This table holds calculated density and mean nearest-neighbour distance for 14 crystals that contain hafnium. The method is r2SCAN, the program VASP 6.6.1. The formula alone fixes the mean atomic mass, so it is not a result of the calculations.

```json
[
  {"crystal": "HfTa2WC4 (R3m)", "density (g/cm³)": 14.303, "mean atomic mass (u)": 96.53, "mean nearest-neighbour distance (Å)": 2.2248},
  {"crystal": "HfSiCN (Cm)", "density (g/cm³)": 8.763, "mean atomic mass (u)": 58.15, "mean nearest-neighbour distance (Å)": 1.9705},
  {"crystal": "Ba4Zr3HfS12 (P-1)", "density (g/cm³)": 4.606, "mean atomic mass (u)": 69.31, "mean nearest-neighbour distance (Å)": 2.6617},
  {"crystal": "Ba2HfSe4 (I4/mmm)", "density (g/cm³)": 5.858, "mean atomic mass (u)": 109.86, "mean nearest-neighbour distance (Å)": 2.7852},
  {"crystal": "HfSnO4 (Cc)", "density (g/cm³)": 3.427, "mean atomic mass (u)": 60.20, "mean nearest-neighbour distance (Å)": 1.9255},
  {"crystal": "Hf2Ti3C5 (R-3m)", "density (g/cm³)": 8.382, "mean atomic mass (u)": 56.06, "mean nearest-neighbour distance (Å)": 2.2240},
  {"crystal": "Hf2Zn (I4/mmm)", "density (g/cm³)": 12.043, "mean atomic mass (u)": 140.79, "mean nearest-neighbour distance (Å)": 2.8900},
  {"crystal": "HfSi2SnO8 (Fmm2)", "density (g/cm³)": 2.884, "mean atomic mass (u)": 40.11, "mean nearest-neighbour distance (Å)": 1.7104},
  {"crystal": "HfMo (Cmmm)", "density (g/cm³)": 12.552, "mean atomic mass (u)": 137.22, "mean nearest-neighbour distance (Å)": 2.7768},
  {"crystal": "HfCo3 (R-3m)", "density (g/cm³)": 11.561, "mean atomic mass (u)": 88.82, "mean nearest-neighbour distance (Å)": 2.4983},
  {"crystal": "HfTi2Si3 (Cmmm)", "density (g/cm³)": 6.410, "mean atomic mass (u)": 59.75, "mean nearest-neighbour distance (Å)": 2.6279},
  {"crystal": "HfSiO4 (Fmmm)", "density (g/cm³)": 3.207, "mean atomic mass (u)": 45.10, "mean nearest-neighbour distance (Å)": 1.7162},
  {"crystal": "Hf2Nb2PC2N (I4/mmm)", "density (g/cm³)": 9.793, "mean atomic mass (u)": 76.47, "mean nearest-neighbour distance (Å)": 2.2593},
  {"crystal": "Hf2Ti4C3N3 (Cm)", "density (g/cm³)": 8.183, "mean atomic mass (u)": 52.21, "mean nearest-neighbour distance (Å)": 2.1731}
]
```

The mean nearest-neighbour distance ranges from 1.7104 Å for HfSi2SnO8 to 2.8900 Å for Hf2Zn. As a rule, where the mean atomic mass is higher, the mean nearest-neighbour distance is larger too. Against this tendency, HfTa2WC4 has a higher mean atomic mass than Ba4Zr3HfS12 (96.53 u against 69.31 u) and yet a smaller mean nearest-neighbour distance (2.2248 Å against 2.6617 Å).